### Calculated maximum zone-centre phonon frequency without LO shift, shear modulus, volume per atom and bulk modulus for crystals that contain antimony

The table below lists the maximum zone-centre phonon frequency without LO shift, shear modulus, volume per atom and bulk modulus of 15 crystals that contain antimony, all calculated with MACE-MPA-0 in MACE 0.3.16.

```
crystal      structure  max. phonon at Γ, no LO shift (cm⁻¹)  shear modulus (GPa)  volume per atom (Å³)  bulk modulus (GPa)
In2AuSb2          Aea2                                   123                 9.95                26.210                46.9
InAuSb2           P3m1                                   164                 9.84                32.861                45.0
MnCoSb4           P2/m                                   249                45.16                21.247                56.9
CoSb2             Pa-3                                   228                37.70                20.219                98.7
In2Ni3Sb2           Cm                                   216                40.72                18.402                87.6
Al4Sb2AsP         Ama2                                   385                31.86                25.426                66.0
TiGaSb            Fdd2                                   195                44.20                18.053                88.1
Bi2Sb2Te5Se         Cm                                   169                12.54                34.533                20.3
NaSb            P4/mmm                                   163                16.19                26.494                35.1
VSb3N5              Cm                                   889                15.28                16.182                61.5
Hf4CoIr3Sb4      P-43m                                   224                70.00                20.505               162.0
SiSnSb2         P4/mmm                                   103                 8.17                24.147                57.5
LiZn3SbO6         R-3c                                   751                49.66                12.104               129.7
NiAg11Sn3Sb         Pm                                   140                17.28                19.023                68.0
In3Sb2P          I-4m2                                   274                18.83                32.637                47.1
```

The largest volume per atom belongs to Bi2Sb2Te5Se, at 34.533 Å³. At the other end sits LiZn3SbO6, whose volume per atom of 12.104 Å³ is the smallest in the table. As a general pattern, the bulk modulus tends to be lower where the volume per atom is larger. Some crystals may not follow it. Looking closely, Hf4CoIr3Sb4 and VSb3N5 do not fit the pattern. The volume per atom is 20.505 Å³ for Hf4CoIr3Sb4 and 16.182 Å³ for VSb3N5, while the bulk modulus is 162.0 GPa for Hf4CoIr3Sb4 and 61.5 GPa for VSb3N5, so the bulk modulus of Hf4CoIr3Sb4 is higher. The 4 crystals that contain indium have a mean volume per atom of 27.527 Å³. For the others, the mean is 21.630 Å³. Look at CoSb2 next to Hf4CoIr3Sb4. Both have about the same volume per atom (20.219 Å³ against 20.505 Å³), but the bulk modulus is 98.7 GPa for CoSb2 and 162.0 GPa for Hf4CoIr3Sb4.